Fermi velocity and lattice parameter b calculated for crystals of space group Pmmm

Listed here are 8 crystals of space group Pmmm together with their Fermi velocity and lattice parameter b, which were obtained from optB88-vdW calculations in VASP.

```
crystal	mean Fermi velocity (×10⁵ m/s)	b (Å)
NiPdPt2	2.594	3.7896
Ti2SiGe	3.352	3.7637
TiTaW2	4.386	4.5134
FeNiPt2	2.998	3.6845
CoNiPt2	2.982	3.6736
TaVW2	4.957	4.4772
AlCuAgPt	7.340	3.8890
TaW2Mo	7.471	4.5167
```

There is a general tendency for the lattice parameter b to be larger where the Fermi velocity is higher. An exception is FeNiPt2: its Fermi velocity (2.998 ×10⁵ m/s) is higher than that of NiPdPt2 (2.594 ×10⁵ m/s), yet its lattice parameter b, 3.6845 Å, is smaller than that of NiPdPt2 (3.7896 Å). At the upper end of the range of Fermi velocity lies TaW2Mo with 7.471 ×10⁵ m/s, and at the lower end NiPdPt2 with 2.594 ×10⁵ m/s. On average, crystals that contain nickel (3 of them) show a Fermi velocity of 2.858 ×10⁵ m/s, and the others one of 5.501 ×10⁵ m/s.